We calculate the surface energy, band gap, work function and density of states near the Fermi level of 7 films with (11-20) faces with PBE, using the unnamed code, and collect the results in the table below.

| crystal | crystal structure | film | surface energy (J/m²) | band gap (eV) | work function (eV) | DOS within 0.2 eV of the Fermi level (states/eV per atom) |
|---|---|---|---|---|---|---|
| ZrTiN2(11-20) | R-3m | 7.8 Å | 2.498 | 0.00 | 2.885 | 0.53 |
| ZrHf3CN3(11-20) | R3m | 6.5 Å | 2.894 | 0.00 | 3.321 | 0.51 |
| Nb2WCN2(11-20) | P3m1 | 7.4 Å | 3.021 | 0.00 | 4.201 | 0.56 |
| TaN(11-20) | WC type | 10.3 Å | 3.093 | 0.00 | 4.430 | 0.44 |
| Ni3Ir(11-20) | R-3m | 7.8 Å | 2.276 | 0.00 | 4.594 | 1.76 |
| RuBiO3(11-20) | R3c | 11.6 Å | 0.822 | 0.00 | 4.657 | 0.65 |
| FeCuSeO(11-20) | P3m1 | 3.5 Å | 0.167 | 0.00 | 5.249 | 0.96 |

Among the crystals, TaN(11-20) reaches the highest surface energy with 3.093 J/m², while FeCuSeO(11-20) shows the lowest surface energy with 0.167 J/m². Crystals with a higher surface energy mostly have a lower density of states near the Fermi level. Nb2WCN2(11-20) departs from this tendency. Its surface energy is higher than that of ZrTiN2(11-20) (3.021 J/m² against 2.498 J/m²), but its density of states near the Fermi level is higher (0.56 states/eV per atom against 0.53 states/eV per atom). The 4 crystals that contain nitrogen have a mean surface energy of 2.877 J/m², and the others have one of 1.088 J/m².